### Status of the bulk modulus and Poisson's ratio calculations for crystals that contain nitrogen

I have now computed bulk modulus and Poisson's ratio for 11 crystals that contain nitrogen with PET-OMAD-S, running UPET 0.3.1, and the results are collected in the following table. Mean atomic masses follow from the formulas alone. They are not output of the calculations.

<table>
<tr><th>crystal</th><th>structure</th><th>bulk modulus (GPa)</th><th>Poisson's ratio</th><th>mean atomic mass (u)</th></tr>
<tr><td>HgSnAsN</td><td>P3m1</td><td>66</td><td>0.323</td><td>102.06</td></tr>
<tr><td>Ga2In2AsN3</td><td>Cm</td><td>102</td><td>0.331</td><td>60.75</td></tr>
<tr><td>InN</td><td>wurtzite</td><td>129</td><td>0.333</td><td>64.41</td></tr>
<tr><td>Sc5GaN6</td><td>P-6m2</td><td>166</td><td>0.306</td><td>31.55</td></tr>
<tr><td>Zr4AsN3</td><td>Pm-3m</td><td>189</td><td>0.270</td><td>60.23</td></tr>
<tr><td>Ga3InAsN3</td><td>P3m1</td><td>118</td><td>0.322</td><td>55.12</td></tr>
<tr><td>Sc3AlGaN5</td><td>Cmcm</td><td>214</td><td>0.207</td><td>30.16</td></tr>
<tr><td>Sc2HfN3</td><td>Immm</td><td>211</td><td>0.174</td><td>51.74</td></tr>
<tr><td>Al2InAsN2</td><td>I-4m2</td><td>118</td><td>0.330</td><td>45.29</td></tr>
<tr><td>Y5GaN6</td><td>P-6m2</td><td>133</td><td>0.352</td><td>49.86</td></tr>
<tr><td>TaNbN2</td><td>P-3m1</td><td>305</td><td>0.254</td><td>75.47</td></tr>
</table>

Of the crystals in the table, Y5GaN6 has the highest Poisson's ratio (0.352) and Sc2HfN3 the lowest Poisson's ratio (0.174). I see a general tendency for a higher bulk modulus to go with a lower Poisson's ratio. The trend fails for Y5GaN6 and HgSnAsN. Y5GaN6 leads in bulk modulus, 133 GPa to 66 GPa, and yet its Poisson's ratio of 0.352 is higher than the 0.323 of HgSnAsN. For the 3 entries that contain scandium, I get a mean Poisson's ratio of 0.229. The other crystals give a mean of 0.314.